Using the unnamed code at the r2SCAN level, we calculated the density, maximum zone-centre phonon frequency without LO shift and density of states near the Fermi level of 13 crystals of space group I4/mmm that contain platinum. The results are tabulated below.

\begin{tabular}{lrrr}
\hline
crystal & density (g/cm³) & max. phonon at Γ, no LO shift (cm⁻¹) & DOS within 0.2 eV of the Fermi level (states/eV per atom) \\
\hline
MnCo5Pt2 & 12.18 & 287.66 & 0.5 \\
Pt2BC2 & 13.34 & 1545.39 & 0.4 \\
Ni2Pt & 14.06 & 252.09 & 1.1 \\
ThPt2Si2 & 12.55 & 413.35 & 0.5 \\
CuPt2 & 17.85 & 227.64 & 1.2 \\
TaPt2 & 19.57 & 179.42 & 0.4 \\
Al4Pt & 6.54 & 339.59 & 0.4 \\
Pd2Pt & 15.04 & 195.13 & 1.9 \\
PdPt3 & 18.94 & 201.10 & 1.8 \\
NbPt2 & 16.47 & 170.94 & 0.4 \\
Fe2CoPt5 & 16.72 & 236.20 & 0.5 \\
Pt2Si & 14.99 & 332.92 & 0.2 \\
Al6CuPt2 & 6.80 & 315.31 & 0.3 \\
\hline
\end{tabular}

The density ranges from 6.54 g/cm³ for Al4Pt to 19.57 g/cm³ for TaPt2. The maximum zone-centre phonon frequency without LO shift and the density broadly move in opposite directions: crystals with a higher maximum zone-centre phonon frequency without LO shift mostly show a lower density. Compare Pt2BC2 with Al6CuPt2: the former has the higher maximum zone-centre phonon frequency without LO shift, at 1545.39 cm⁻¹ against 315.31 cm⁻¹, but its density of 13.34 g/cm³ is higher than the 6.80 g/cm³ of Al6CuPt2. PdPt3 and NbPt2 provide a further counter-example. The maximum zone-centre phonon frequency without LO shift is higher for PdPt3 than for NbPt2, at 201.10 cm⁻¹ and 170.94 cm⁻¹ respectively, whereas the density of PdPt3 (18.94 g/cm³) is higher than that of NbPt2 (16.47 g/cm³).